# Calculated band gaps for crystals of space group R-3m

I calculated the band gaps of 10 crystals of space group R-3m with HSE06 in the unnamed plane-wave code, and the table below lists the results. I used structures relaxed with PBEsol as input for these calculations. The mean atomic mass is not a result of the calculations. It follows directly from the formula.

```
crystal   mean atomic mass (u)  band gap (eV)
LiAlO2                   16.48            8.3
LiGaO2                   27.17            5.8
LiCoO2                   24.47            4.3
LiInO2                   38.44            3.9
LiScS2                   29.00            2.4
LiYSe2                   63.45            2.2
InCuO2                   52.59            1.7
InCuSe2                  84.08            0.0
NaNiO2                   28.42            0.0
Nb3Co4Ag                 77.79            0.0
```

There is a tendency for the mean atomic mass to be lower in crystals whose band gap is larger, but it does not hold for every pair. Compare LiYSe2 with NaNiO2: the first has the larger band gap (2.2 eV against 0.0 eV) and still the higher mean atomic mass (63.45 u against 28.42 u).